## Formation energy and density of states near the Fermi level in a set of crystals that contain copper

Here are 9 crystals that contain copper. The columns show formation energy and density of states near the Fermi level. These are calculated values. The method is r2SCAN, and the program is GPAW 26.7.0. The atomic mass column needs no calculation. The formula fixes it.

```
crystal            formation energy (eV/atom)  DOS within 0.2 eV of the Fermi level (states/eV per atom)  mean atomic mass (u)
Al3NiCu (P-3m1)                       −0.4448                                                      0.171                    41
Al4CuRu (I422)                        −0.3222                                                      0.461                    45
Cu4SnP4 (P-43m)                        0.0853                                                      0.463                    55
ZnCu2PbS4 (I-42m)                     −0.4986                                                      0.237                    66
Cu3AsSe4 (I-42m)                      −0.1948                                                      0.255                    73
LaYCu2Sb4 (P4mm)                      −0.7742                                                      0.282                   105
CuIr (P4/mmm)                          0.2707                                                      1.464                   128
CuIr (R-3m)                            0.0960                                                      1.125                   128
CuIr (CsCl type)                       0.3119                                                      1.736                   128
```

The density of states near the Fermi level tends to follow the formation energy. Crystals whose formation energy is higher mostly have a density of states near the Fermi level that is higher. Not every pair fits. Al3NiCu has the higher formation energy, −0.4448 eV/atom compared with −0.7742 eV/atom for LaYCu2Sb4. Its density of states near the Fermi level, 0.171 states/eV per atom, is lower than the 0.282 states/eV per atom of LaYCu2Sb4. The top value of the density of states near the Fermi level belongs to CuIr (CsCl type): 1.736 states/eV per atom. The bottom value belongs to Al3NiCu: 0.171 states/eV per atom. Averages help here. The 3 crystals that contain iridium reach a mean density of states near the Fermi level of 1.442 states/eV per atom. The rest give a mean of 0.311 states/eV per atom.